### Lattice parameter b and volume per atom of selected crystals of space group P2_1 that contain antimony

The table lists the lattice parameter b and volume per atom of 13 crystals of space group P2_1 that contain antimony, calculated at the PBE level with VASP. The mean atomic mass requires no calculation and is obtained from the chemical formula.

```
crystal    mean atomic mass (u)  b (Å)  volume per atom (Å³)
CsSbH2O4                   40.1   7.02                  18.6
Al2GaSbN2                  45.6   5.62                  15.3
Ni2SbPS2                   55.7   5.76                  16.1
Fe2BSb                     61.1   5.02                  13.9
Co2SbAsS2                  63.1   5.72                  15.6
Mn2AlSb                    64.7   4.99                  15.2
MnAlFeSb                   64.9   4.94                  14.8
Ru2BSb                     83.7   5.09                  15.3
InNi2Sb                    88.5   5.20                  16.8
InNiCuSb                   89.7   5.17                  18.0
Ru2Sb2TeS                 100.9   6.42                  20.8
Os2BSb                    128.3   5.37                  16.3
Ni2Bi3Sb                  144.3   6.51                  23.0
```

With some exceptions, the crystals with a larger lattice parameter b also show a larger volume per atom. One departure from the trend concerns Co2SbAsS2 and InNiCuSb: the lattice parameter b of Co2SbAsS2 is larger (5.72 Å versus 5.17 Å), yet its volume per atom (15.6 Å³) is smaller than that of InNiCuSb (18.0 Å³). Of all entries, CsSbH2O4 shows the largest lattice parameter b, 7.02 Å, whereas the lattice parameter b of MnAlFeSb, 4.94 Å, is the smallest.